# Table of density of states near the Fermi level and work function for films that contain titanium

For each of 9 films that contain titanium, the table gives the density of states near the Fermi level and work function as calculated with LDA in SIESTA. The crystal structures used here had been relaxed beforehand with r2SCAN.

```
crystal,crystal structure,film,DOS within 0.2 eV of the Fermi level (states/eV per atom),work function (eV)
TiTaNb2C4(110),P4mm,11.1 Å,0.405,3.921
TiIrSi2(001),P2_1/m,12.0 Å,0.558,4.975
TiAlRu2(110),P4/mmm,8.5 Å,0.667,4.603
Ti2MoGe2(101),P4/mbm,12.3 Å,0.669,3.965
TiGa3(111),Cu3Au type,4.5 Å,0.925,4.386
Ti2In5(100),P4/mbm,9.9 Å,0.953,3.812
TiNbB2(010),Amm2,4.9 Å,0.993,3.771
Ti4CO(110),I4_1md,7.4 Å,1.291,2.739
Ti3Sn(10-11),P6_3/mmc,6.9 Å,1.509,3.193
```

In this set, Ti3Sn(10-11) has the highest density of states near the Fermi level and TiTaNb2C4(110) the lowest density of states near the Fermi level, with values of 1.509 states/eV per atom and 0.405 states/eV per atom. Where the density of states near the Fermi level is higher, the work function is mostly smaller. An exception to this is TiAlRu2(110). Its density of states near the Fermi level (0.667 states/eV per atom) is higher than that of TiTaNb2C4(110) (0.405 states/eV per atom), yet its work function (4.603 eV) is larger than the 3.921 eV of TiTaNb2C4(110).